## Calculated volume per atom and density of crystals that contain tungsten

Calculations with rev-vdW-DF2, carried out in VASP 6.6.1, gave the volume per atom and density of 8 crystals that contain tungsten shown in the table. The values of mean atomic mass were taken from the formulas and were not part of the computed results.

<table>
<tr><th>crystal</th><th>structure</th><th>volume per atom (Å³)</th><th>density (g/cm³)</th><th>mean atomic mass (u)</th></tr>
<tr><td>VWP2Cl2</td><td>P-6m2</td><td>16.7</td><td>6.10</td><td>61.27</td></tr>
<tr><td>Au2WS4</td><td>P-42m</td><td>24.6</td><td>6.81</td><td>100.86</td></tr>
<tr><td>NbW2MoTe3S5</td><td>Pm</td><td>20.9</td><td>7.27</td><td>91.64</td></tr>
<tr><td>NbW3Se3S5</td><td>Pm</td><td>19.4</td><td>7.42</td><td>86.80</td></tr>
<tr><td>WMo2Se6</td><td>Cm</td><td>20.5</td><td>7.63</td><td>94.40</td></tr>
<tr><td>ZrWMo2Te6Se2</td><td>Pm</td><td>25.2</td><td>7.63</td><td>115.88</td></tr>
<tr><td>WMo3Te7Se</td><td>P3m1</td><td>24.7</td><td>8.08</td><td>120.32</td></tr>
<tr><td>W3Si5Ge</td><td>Cm</td><td>13.9</td><td>10.15</td><td>84.95</td></tr>
</table>

The largest volume per atom in the set belonged to ZrWMo2Te6Se2, at 25.2 Å³, while W3Si5Ge had the smallest volume per atom, at 13.9 Å³. The volume per atom tended to be larger where the mean atomic mass was higher, with some exceptions. The trend was broken by WMo2Se6 and NbW2MoTe3S5: although the mean atomic mass was higher for WMo2Se6 (94.40 u) than for NbW2MoTe3S5 (91.64 u), the volume per atom of WMo2Se6 was smaller, at 20.5 Å³ against 20.9 Å³. A mean volume per atom of 23.6 Å³ was found for the 3 crystals that contain tellurium, against 19.0 Å³ for the others.